## Mean nearest-neighbour distance, density of states near the Fermi level and density for crystals of two elements

The following values are calculated, not measured: mean nearest-neighbour distance, density of states near the Fermi level and density for 16 crystals of two elements, obtained with WC in SIESTA.

```
crystal               mean nearest-neighbour distance (Å)  DOS within 0.2 eV of the Fermi level (states/eV per atom)  density (g/cm³)
PdRh3 (Cu3Au type)                                   2.70                                                        1.9            12.39
FePb (P2_13)                                         2.77                                                        1.1            11.52
PtRu4 (I4/mmm)                                       2.62                                                        1.0            14.32
FeNi (P2/m)                                          2.46                                                        0.8             8.74
In2O (Pn-3m)                                         2.21                                                        0.6             6.17
Zn2Al3 (P-3m1)                                       2.61                                                        0.4             4.09
Al2Pt (antifluorite)                                 2.57                                                        0.4             7.88
AlGa (Cm)                                            2.84                                                        0.4             4.72
Al2Ga (CdI2 type)                                    2.85                                                        0.4             4.12
CaGa2 (Imma)                                         2.76                                                        0.3             4.82
NiGe (Pnma)                                          2.34                                                        0.3             8.17
LiAl (Fd-3m)                                         2.75                                                        0.2             1.76
Al3Pt2 (P-3m1)                                       2.53                                                        0.2             9.67
CrB4 (Immm)                                          1.80                                                        0.1             4.31
BaGe2 (CdI2 type)                                    2.85                                                        0.1             5.67
Ge9Pb (R3m)                                          2.51                                                        0.1             5.66
```

I see no clear relation between the density and the mean nearest-neighbour distance in this table.